Each row of the table below is one of 17 crystals of space group P-1. The columns give the band gap and formation energy, which we calculated with PBEsol in VASP.

```json
[
  {"crystal": "MgWH2O5", "band gap (eV)": 4.65, "formation energy (eV/atom)": -2.011},
  {"crystal": "Na2CaZrO4", "band gap (eV)": 4.24, "formation energy (eV/atom)": -2.743},
  {"crystal": "La4Sc3InO12", "band gap (eV)": 4.05, "formation energy (eV/atom)": -3.387},
  {"crystal": "Hf3SnO8", "band gap (eV)": 3.85, "formation energy (eV/atom)": -3.155},
  {"crystal": "LiHC2O2", "band gap (eV)": 3.11, "formation energy (eV/atom)": -1.095},
  {"crystal": "TiGeSn2O8", "band gap (eV)": 1.79, "formation energy (eV/atom)": -2.086},
  {"crystal": "AlAgPt2F12", "band gap (eV)": 1.41, "formation energy (eV/atom)": -1.821},
  {"crystal": "RuP4", "band gap (eV)": 1.06, "formation energy (eV/atom)": -0.522},
  {"crystal": "AlAuPt2F12", "band gap (eV)": 0.89, "formation energy (eV/atom)": -1.714},
  {"crystal": "AlCuPt2F12", "band gap (eV)": 0.73, "formation energy (eV/atom)": -1.861},
  {"crystal": "V2NiO6", "band gap (eV)": 0.60, "formation energy (eV/atom)": -2.036},
  {"crystal": "HfTa2Nb2C5", "band gap (eV)": 0.00, "formation energy (eV/atom)": -0.748},
  {"crystal": "Zn2NiCuS8", "band gap (eV)": 0.00, "formation energy (eV/atom)": -0.344},
  {"crystal": "Li9Al4", "band gap (eV)": 0.00, "formation energy (eV/atom)": -0.151},
  {"crystal": "Sn2Sb2Te5", "band gap (eV)": 0.00, "formation energy (eV/atom)": -0.154},
  {"crystal": "Ta4S5O5", "band gap (eV)": 0.00, "formation energy (eV/atom)": -1.591},
  {"crystal": "Cr2WMoSi8", "band gap (eV)": 0.00, "formation energy (eV/atom)": -0.481}
]
```

The highest formation energy in the table belonged to Li9Al4, with -0.151 eV/atom, and the lowest to La4Sc3InO12, with -3.387 eV/atom. The formation energy and the band gap tended to move in opposite directions. Crystals whose formation energy was higher mostly had a band gap that was smaller. Not all crystals followed this. Compared with V2NiO6, LiHC2O2 had a higher formation energy, -1.095 eV/atom against -2.036 eV/atom, and still a larger band gap, 3.11 eV against 0.60 eV. MgWH2O5 was also an exception: its formation energy was higher than that of Hf3SnO8 (-2.011 eV/atom against -3.155 eV/atom), yet its band gap was larger (4.65 eV against 3.85 eV). The formation energy increased steadily along the series AlCuPt2F12 -1.861 eV/atom, AlAgPt2F12 -1.821 eV/atom, AlAuPt2F12 -1.714 eV/atom, where one element went down its group of the periodic table.

It is common for PBEsol to give band gaps smaller than those found by measurement.